# Overview of minimum optical phonon frequency, elastic constant C33 and c-axis thermal expansion coefficient at 300 K in elemental crystals

This table lists the minimum optical phonon frequency, elastic constant C33 and c-axis thermal expansion coefficient at 300 K of 7 elemental crystals, as calculated with PBEsol in VASP.

```json
[
  {"crystal": "La", "structure": "P6_3/mmc", "min. optical phonon at Γ (cm⁻¹)": 32, "C33 (GPa)": 63.3, "c-axis thermal expansion coefficient at 300 K (×10⁻⁶/K)": 18.75},
  {"crystal": "B", "structure": "R-3m", "min. optical phonon at Γ (cm⁻¹)": 489, "C33 (GPa)": 611.5, "c-axis thermal expansion coefficient at 300 K (×10⁻⁶/K)": 2.94},
  {"crystal": "Ir", "structure": "hcp", "min. optical phonon at Γ (cm⁻¹)": 125, "C33 (GPa)": 668.9, "c-axis thermal expansion coefficient at 300 K (×10⁻⁶/K)": 6.59},
  {"crystal": "Tc", "structure": "hcp", "min. optical phonon at Γ (cm⁻¹)": 52, "C33 (GPa)": 590.2, "c-axis thermal expansion coefficient at 300 K (×10⁻⁶/K)": 6.30},
  {"crystal": "Sr", "structure": "hcp", "min. optical phonon at Γ (cm⁻¹)": 41, "C33 (GPa)": 26.5, "c-axis thermal expansion coefficient at 300 K (×10⁻⁶/K)": 24.01},
  {"crystal": "Ti", "structure": "P6/mmm", "min. optical phonon at Γ (cm⁻¹)": 138, "C33 (GPa)": 261.0, "c-axis thermal expansion coefficient at 300 K (×10⁻⁶/K)": 3.96},
  {"crystal": "Ca", "structure": "P6_3/mmc", "min. optical phonon at Γ (cm⁻¹)": 45, "C33 (GPa)": 42.6, "c-axis thermal expansion coefficient at 300 K (×10⁻⁶/K)": 19.46}
]
```

With 489 cm⁻¹, B has the highest minimum optical phonon frequency listed, while La has the lowest at 32 cm⁻¹. Crystals with a higher minimum optical phonon frequency mostly have a smaller c-axis thermal expansion coefficient at 300 K. Not every pair follows this. For Ir, the minimum optical phonon frequency is higher than for Tc (125 cm⁻¹ against 52 cm⁻¹), but the c-axis thermal expansion coefficient at 300 K is larger (6.59 ×10⁻⁶/K against 6.30 ×10⁻⁶/K).